The following table collects calculated product of resistivity and mean free path, elastic constant C44 and bulk modulus for 11 crystals that contain hafnium. We obtain them with PBEsol in VASP.

| crystal | structure | resistivity × mean free path (×10⁻¹⁶ Ω m²) | C44 (GPa) | bulk modulus (GPa) |
|---|---|---|---|---|
| Hf2TaC3 | P-3m1 | 13.498 | 234 | 285 |
| HfTaN2 | P-3m1 | 9.890 | 204 | 305 |
| YHfN2 | R-3m | 11.615 | 182 | 228 |
| ZrHfCN | P4/mmm | 11.265 | 173 | 264 |
| HfWCN | P3m1 | 15.626 | 167 | 315 |
| ZrHfC2 | P4/mmm | 30.219 | 164 | 245 |
| HfTaC2 | P-3m1 | 12.736 | 126 | 269 |
| Zr2HfN3 | I4/mmm | 7.686 | 124 | 276 |
| HfNiRuSi2 | I-4m2 | 12.414 | 93 | 204 |
| HfCo | CsCl type | 6.275 | 53 | 166 |
| HfVFe2 | Heusler | 8.931 | 46 | 202 |

When we move to crystals whose elastic constant C44 is higher, the bulk modulus mostly becomes higher too. YHfN2 runs against this tendency: its elastic constant C44 is higher than that of Zr2HfN3 (182 GPa against 124 GPa), yet its bulk modulus is lower (228 GPa against 276 GPa). The bulk modulus ranges from 166 GPa for HfCo to 315 GPa for HfWCN.